In the table, calculated values of the distance to the site's neighbours, change in volume per atom and gap between filled and empty levels are given for 7 point defects in crystals that contain oxygen. The calculations were performed with VASP 6.6.1 at the LAK level.

```
crystal    crystal structure                      defect  mean distance to neighbours (Å)  change in volume (%)  gap between filled and empty levels (eV)
BaHf2PbO6               Pmm2                     16.7% N                           2.2364                   2.9                                       0.0
SnO2                P4_2/mnm  Si-doped, cell of 24 atoms                           2.2312                   6.5                                       0.4
In2CdO4               spinel                      25% Mg                           2.1314                  −3.8                                       0.0
KLaTi2O6              P4/mmm                     16.7% N                           2.0612                   1.9                                       0.0
Sr3Ti2O7              I4/mmm                     3.57% N                           2.0477                   0.4                                       1.1
SiSn6O8                F-43m                    16.7% Ge                           1.8933                  −2.2                                       2.0
SrWO4                 I4_1/a  Mo-doped, cell of 24 atoms                           1.7829                  −0.2                                       4.4
```

A tendency is observed for the gap between filled and empty levels to be smaller where the distance to the site's neighbours is larger. Not every pair fits. For Si-doped SnO2 the distance to the site's neighbours is 2.2312 Å and the gap between filled and empty levels is 0.4 eV. For KLaTi2O6 with 16.7% N they are 2.0612 Å and 0.0 eV. The gap between filled and empty levels of Si-doped SnO2 is larger, although its distance to the site's neighbours is larger.